Calculated elastic constant C11 and density of states near the Fermi level for 8 crystals that contain germanium. Method PBEsol, program GPAW 26.7.0.

```
crystal     structure  C11 (GPa)  DOS within 0.2 eV of the Fermi level (states/eV per atom)
TaGe        rock salt        408                                                        0.6
ZnNi2Ge       Heusler        195                                                        0.5
NiGe2        fluorite        171                                                        0.4
NbMoGe4        P4/mmm        277                                                        0.3
Cu3Ge      Cu3Au type        197                                                        0.3
Zn2Ge    antifluorite         86                                                        0.2
Ge3Sn2C          P3m1        120                                                        0.1
BeGeAsP           R3m        151                                                        0.1
```

In most rows a higher elastic constant C11 goes with a higher density of states near the Fermi level. NbMoGe4 and ZnNi2Ge go against the trend. Elastic constant C11: 277 GPa and 195 GPa. Density of states near the Fermi level: 0.3 states/eV per atom and 0.5 states/eV per atom, so the density of states near the Fermi level of NbMoGe4 is lower. Of all entries, TaGe has the highest elastic constant C11 and Zn2Ge the lowest (408 GPa and 86 GPa).